## Results for crystals that contain vanadium: minimum optical phonon frequency and volume per atom

The table lists the minimum optical phonon frequency and volume per atom of 16 crystals that contain vanadium, calculated with MACE-MPA-0 in MACE.

| crystal | min. optical phonon at Γ (cm⁻¹) | volume per atom (Å³) |
|---|---|---|
| Zr2VN (P6_3/mmc) | 19.8 | 15.79 |
| V2GeSnC2 (P3m1) | 60.8 | 15.24 |
| VCoRuSi6 (I4mm) | 125.8 | 14.17 |
| TiVSi2 (P2_1/m) | 135.0 | 13.82 |
| V6AuSi (Pm-3) | 101.2 | 13.70 |
| NbVWSi6 (Fmm2) | 133.6 | 13.57 |
| TaVB2 (P-6m2) | 156.5 | 13.31 |
| ZrVN (Pmn2_1) | 51.2 | 13.21 |
| VCu3 (Pmmn) | 111.2 | 12.60 |
| La2VMnO6 (P4/mmm) | -86.4 | 12.38 |
| VFeSi2 (P2_1) | 135.6 | 11.98 |
| TaVO4 (P-42_1m) | 120.5 | 11.53 |
| TiVN (P4/nmm) | 162.1 | 11.01 |
| Ti3VO8 (P2/m) | -101.7 | 10.63 |
| Hf3V2N5 (R-3m) | 66.1 | 10.53 |
| VMoB4 (Pmmm) | 165.3 | 8.29 |

Zr2VN has the largest volume per atom in the table, at 15.79 Å³, and VMoB4 the smallest, at 8.29 Å³. In this table, the volume per atom and the minimum optical phonon frequency show no clear relation. A close match in volume per atom (10.63 Å³ for Ti3VO8, 10.53 Å³ for Hf3V2N5) comes with a clear difference in minimum optical phonon frequency (-101.7 cm⁻¹ for Ti3VO8, 66.1 cm⁻¹ for Hf3V2N5). The table lists negative phonon frequencies where they occur. A negative value stands for an imaginary frequency, and an imaginary frequency means the structure is not stable in this form.